# Band gaps in a set of crystals of space group P-4m2 that contain oxygen

For 17 crystals of space group P-4m2 that contain oxygen, I computed the band gaps with GPAW at the SCAN level, and the results are collected in the following table. The crystal structures were relaxed beforehand with a different method, PBE. I obtained the mean atomic mass from the formula, not from the calculations.

| crystal | band gap (eV) | mean atomic mass (u) |
|---|---|---|
| ScTaO4 | 2.978 | 48.32 |
| ZrHfO4 | 4.846 | 55.62 |
| ZrHf2TiO8 | 2.736 | 52.01 |
| HfGeO4 | 1.324 | 52.52 |
| HfTiO4 | 2.824 | 48.39 |
| ZrHf2GeO8 | 1.324 | 54.07 |
| LuTaO4 | 2.523 | 69.99 |
| ZrNbO4 | 0.000 | 41.35 |
| ZrHf2NbO8 | 0.000 | 55.76 |
| HfSnO4 | 2.280 | 60.20 |
| HfV3O8 | 0.000 | 38.28 |
| ZrGeO4 | 1.274 | 37.98 |
| HfTi3O8 | 2.481 | 37.51 |
| LaTaO4 | 2.396 | 63.98 |
| YVSe2O2 | 0.000 | 54.96 |
| ZrHf2SiO8 | 2.261 | 50.36 |
| Zr3HfO8 | 4.730 | 48.35 |

With a mean atomic mass of 55.62 u, ZrHfO4 is close to ZrHf2NbO8 at 55.76 u. Their band gaps, 4.846 eV and 0.000 eV, are clearly different. Across this set, the mean atomic mass gives no reliable indication of the band gap.